This table lists 17 crystals that contain silicon together with their shear modulus, effective electron mass, transverse speed of sound and formation energy, each computed with PBE as implemented in Quantum ESPRESSO 7.5. Calculations of this sort leave open whether every crystal here can be made, and some remain purely theoretical.

```
crystal	shear modulus (GPa)	electron mass (mₑ)	transverse speed of sound (km/s)	formation energy (eV/atom)
TiSiO4 (F-43m)	26.2	3.817	3.75	-2.896
SiGeS4 (I-4)	15.9	1.109	2.47	-0.483
Si3N4 (I-43d)	149.5	0.728	6.60	-0.997
HfNiSi (half-Heusler)	86.0	0.635	3.08	-0.782
Si3SnC4 (P-43m)	146.7	0.565	5.76	0.084
Cs2SiF6 (Fm-3m)	6.0	0.522	1.29	-3.159
Si5SnC6 (P31m)	160.9	0.398	6.30	-0.063
Si3N4 (Fd-3m)	250.1	0.385	7.93	-0.956
VCoSi (half-Heusler)	105.5	0.354	4.29	-0.554
BeCdSi2P4 (I-4)	51.7	0.354	3.98	-0.264
Mg4SiSnO8 (F-43m)	77.2	0.329	4.33	-2.456
SiGeO4 (Cmmm)	161.0	0.326	5.57	-2.071
SiC (zinc blende)	186.6	0.297	7.67	-0.271
SiGe (zinc blende)	55.8	0.273	3.84	0.027
Si9Pb (I-4)	53.9	0.269	3.94	0.115
SiGe5N8 (I-4)	106.8	0.240	4.50	-0.137
Zn4SiSnO8 (F-43m)	38.8	0.231	2.60	-1.612
```

The shear modulus is highest for Si3N4 (Fd-3m), at 250.1 GPa, and lowest for Cs2SiF6, at 6.0 GPa. In broad terms, the shear modulus tends to be higher where the transverse speed of sound is higher. One exception is BeCdSi2P4 relative to HfNiSi. The transverse speed of sound is 3.98 km/s for BeCdSi2P4 and 3.08 km/s for HfNiSi, but the shear modulus of BeCdSi2P4, 51.7 GPa, is lower than the 86.0 GPa of HfNiSi. A second counter-example is provided by Si3N4 (I-43d) and SiGeO4, where Si3N4 (I-43d) has the higher transverse speed of sound (6.60 km/s and 5.57 km/s, respectively) but its shear modulus is lower (149.5 GPa and 161.0 GPa, respectively). Among the 3 crystals that contain nitrogen, the mean shear modulus is 168.8 GPa. The remaining crystals have a mean of 83.7 GPa.